The table lists work function, density of states near the Fermi level, mean nearest-neighbour distance and maximum atomic spin moment for 7 films with (001) faces. All values were calculated with PBE in VASP.

```
crystal      crystal structure                     film  work function (eV)  DOS within 0.2 eV of the Fermi level (states/eV per atom)  mean nearest-neighbour distance (Å)  max. spin moment of an atom (μB)
Fe4Ni(001)              I4/mmm                   21.3 Å                 3.9                                                       1.04                                 2.45                              2.85
MnP(001)                  Pnma                    8.8 Å                 4.9                                                       0.64                                 2.27                              2.35
MnO(001)                     –  11 Å, Mn at the surface                 3.1                                                       0.34                                 2.22                              4.40
Fe2Ni(001)              I4/mmm                    5.5 Å                 4.7                                                       1.02                                 2.49                              2.83
MnGe(001)                P2_13                    9.5 Å                 4.3                                                       0.69                                 2.45                              3.06
CrSi(001)                P2_13                    4.6 Å                 4.6                                                       0.63                                 2.26                              0.00
CoNiPt(001)               P2/m                   19.2 Å                 5.0                                                       1.23                                 2.54                              1.92
```

Sort the rows by mean nearest-neighbour distance, and the density of states near the Fermi level mostly rises along with it. Compare Fe2Ni(001) with Fe4Ni(001). The mean nearest-neighbour distance is 2.49 Å for Fe2Ni(001) and 2.45 Å for Fe4Ni(001). The density of states near the Fermi level is 1.02 states/eV per atom and 1.04 states/eV per atom. So Fe2Ni(001) has the larger mean nearest-neighbour distance and yet the lower density of states near the Fermi level. The mean nearest-neighbour distance of CoNiPt(001) is the largest here, at 2.54 Å. That of MnO(001) is the smallest, at 2.22 Å.